### Films that contain nitrogen, calculated surface energy and mean nearest-neighbour distance

UPET calculations with PET-MAD-S 1.6 gave the surface energy and mean nearest-neighbour distance of the 7 films that contain nitrogen tabulated below.

| crystal | crystal structure | film | surface energy (J/m²) | mean nearest-neighbour distance (Å) |
|---|---|---|---|---|
| HfNbN2(010) | C2/m | 4.6 Å | 2.8 | 2.0821 |
| Sc2InN3(100) | C2/m | 9.6 Å | 2.4 | 2.1748 |
| Ti2VC2N(110) | I4mm | 6.3 Å | 1.6 | 2.0506 |
| Zr2Hf3N5(100) | C2/m | 14.0 Å | 2.6 | 2.1801 |
| TaMoCN(11-20) | P-6m2 | 4.4 Å | 2.9 | 2.0694 |
| Hf6Al2CN(110) | C2/m | 12.7 Å | 2.3 | 2.3268 |
| AlN(10-10) | wurtzite | 16.2 Å | 2.4 | 1.8524 |

The mean nearest-neighbour distance ranges from 1.8524 Å for AlN(10-10) to 2.3268 Å for Hf6Al2CN(110). The surface energy shows no clear dependence on the mean nearest-neighbour distance in these data. Ti2VC2N(110) and TaMoCN(11-20) have nearly the same mean nearest-neighbour distance (2.0506 Å and 2.0694 Å) but clearly different surface energy (1.6 J/m² and 2.9 J/m²).